### Table of gap between filled and empty levels and maximum atomic spin moment for vanadium-doped crystals

For 6 vanadium-doped crystals, the table gives the gap between filled and empty levels and maximum atomic spin moment as we calculate them with PBEsol, using GPAW. Before these calculations, PBE relaxes all crystal structures.

| crystal | crystal structure | defect | gap between filled and empty levels (eV) | max. spin moment of an atom (μB) |
|---|---|---|---|---|
| Si2GeN4 | I-42d | V-doped, cell of 28 atoms | 0.04 | 0.911 |
| Si3N4 | I-43d | V-doped, cell of 28 atoms | 0.16 | 0.908 |
| Zr3HfO8 | Immm | V-doped, cell of 24 atoms | 0.00 | 0.985 |
| HfGeO4 | I4_1/a | V-doped, cell of 24 atoms | 0.40 | 0.996 |
| Pt4Se7S | – | V-doped, sheet, cell of 24 atoms | 0.45 | 1.055 |
| BaSnO3 | cubic perovskite | V-doped, cell of 40 atoms | 0.00 | 0.843 |

Of all entries, V-doped Pt4Se7S shows the largest maximum atomic spin moment (1.055 μB) and V-doped BaSnO3 the smallest maximum atomic spin moment (0.843 μB). As a tendency, the table pairs a larger maximum atomic spin moment with a larger gap between filled and empty levels. V-doped Zr3HfO8 and V-doped Si3N4 go against this tendency: V-doped Zr3HfO8 has the larger maximum atomic spin moment (0.985 μB against 0.908 μB), yet its gap between filled and empty levels is smaller, 0.00 eV against 0.16 eV.